The following table gathers calculated volumes per atom for 10 crystals of space group I4/mmm. The calculations were performed in UPET at the PET-MAD-S 1.6+D3(BJ) level. The mean atomic mass requires no calculation, being determined by the composition.

```
crystal,volume per atom (Å³),mean atomic mass (u)
Cs2Pb2Br5Cl,40.2,111.5
Ca4CI4,28.8,75.5
Ca4CBr4,24.3,54.7
Ca4CCl4,21.2,34.9
K2HgO2,20.8,62.2
Bi2SeO2,18.2,105.8
BaSr2Hf4PbO12,14.0,71.3
CaO2,11.9,24.0
Sc4InN5,11.4,36.5
C,5.9,12.0
```

There is a general tendency for the volume per atom to be larger in those crystals whose mean atomic mass is higher. The tendency does not hold for Bi2SeO2 and Ca4CBr4. Although the mean atomic mass of Bi2SeO2 is higher (105.8 u as against 54.7 u), its volume per atom of 18.2 Å³ is smaller than the 24.3 Å³ of Ca4CBr4.